## Outward shift of the neighbours, defect formation energy and maximum shift of a host atom of point defects in crystals that contain carbon

Using SevenNet with SevenNet-0, we computed the outward shift of the neighbours, defect formation energy and maximum shift of a host atom of 9 point defects in crystals that contain carbon, and the table reports the results.

```
crystal     crystal structure                                                                                        defect  mean outward shift of neighbours (Å)  defect formation energy (eV)  max. shift of a host atom (Å)
Si4SnC5                   R3m                                                     C vacancy (site 5 of 5), cell of 39 atoms                                 0.310                          2.10                          0.445
K2CaC2O6                 R-3m                                                                   K vacancy, cell of 32 atoms                                 0.102                          3.27                          0.286
HfNbC2                 P4/mmm                                           C vacancy (next to 4 Hf and 2 Nb), cell of 31 atoms                                 0.083                          1.33                          0.110
HfTa2Nb2C5                 Cm                                                     C vacancy (site 1 of 5), cell of 29 atoms                                 0.082                          0.88                          0.115
ZrHf3C2N2                P4mm                                                    Hf vacancy (site 1 of 3), cell of 31 atoms                                 0.076                          5.90                          0.153
ZrHfCN                   P3m1                                                                   C vacancy, cell of 35 atoms                                 0.060                          1.64                          0.155
ZrTaC2                 P4/mmm  C vacancy (next to 2 Ta and 4 Zr), −1.6% biaxial strain in the (001) plane, cell of 31 atoms                                 0.055                          0.88                          0.138
ZrTa4C5                  R-3m                                                     C vacancy (site 3 of 3), cell of 39 atoms                                 0.027                          0.75                          0.046
TaNbC2                 P4/mmm                                                                  Nb vacancy, cell of 31 atoms                                 0.015                          3.37                          0.044
```

The largest maximum shift of a host atom in the table belongs to the C vacancy in Si4SnC5 (0.445 Å), and the smallest to the Nb vacancy in TaNbC2 (0.044 Å). Crystals with a larger maximum shift of a host atom tend to have a larger outward shift of the neighbours as well, although the trend is not strict. The C vacancy in ZrHfCN runs against this trend. Its maximum shift of a host atom is larger than that of the C vacancy in HfNbC2 (0.155 Å against 0.110 Å), yet its outward shift of the neighbours is smaller (0.060 Å against 0.083 Å). Averaged over the 4 crystals that contain tantalum, the maximum shift of a host atom is 0.086 Å. For the remaining crystals, the average is 0.230 Å.

Each defect is neutral, and its energy is defined for atoms exchanged with the pure elements.